Calculations with PBE in Quantum ESPRESSO give the mean nearest-neighbour distance and formation energy of the 13 crystals of four elements listed below. Mean atomic masses are given by the formula of each crystal and are not results of the calculations.

| crystal | structure | mean atomic mass (u) | mean nearest-neighbour distance (Å) | formation energy (eV/atom) |
|---|---|---|---|---|
| GeSnTeS | Cm | 87.8 | 2.6710 | -0.238 |
| ZrHf4Pb5O15 | Cmm2 | 83.2 | 2.1536 | -2.538 |
| AlGa2InO6 | P-3m1 | 37.7 | 1.9819 | -1.912 |
| SrCaTi2O6 | Cmcm | 31.9 | 2.0795 | -3.140 |
| ZnCd2SeS2 | P3m1 | 72.2 | 2.4823 | -0.667 |
| K2ZrB2O6 | R-3m | 26.1 | 1.7143 | -2.635 |
| HfIrMo2O8 | C2/m | 57.6 | 2.0070 | -1.936 |
| BaHfGeCl | R3m | 106.0 | 2.8764 | -0.794 |
| Mg2Zn2CdO5 | Cm | 37.2 | 2.0111 | -1.796 |
| Al3In3Co2Au2 | Pm | 93.7 | 2.5577 | -0.180 |
| GaIn2BN4 | Cm | 45.8 | 1.8115 | 0.066 |
| TaVSiC | R3m | 68.0 | 2.2253 | -0.411 |
| ScTaPb2S6 | Pmna | 83.3 | 2.5429 | -0.938 |

Of all entries, BaHfGeCl shows the largest mean nearest-neighbour distance and K2ZrB2O6 the smallest mean nearest-neighbour distance. As a rule, though not without exceptions, a higher mean atomic mass goes with a larger mean nearest-neighbour distance in this table. GaIn2BN4 and SrCaTi2O6 go against the tendency. With 45.8 u against 31.9 u, the mean atomic mass of GaIn2BN4 is higher, while its mean nearest-neighbour distance, 1.8115 Å, is smaller than that of SrCaTi2O6, 2.0795 Å.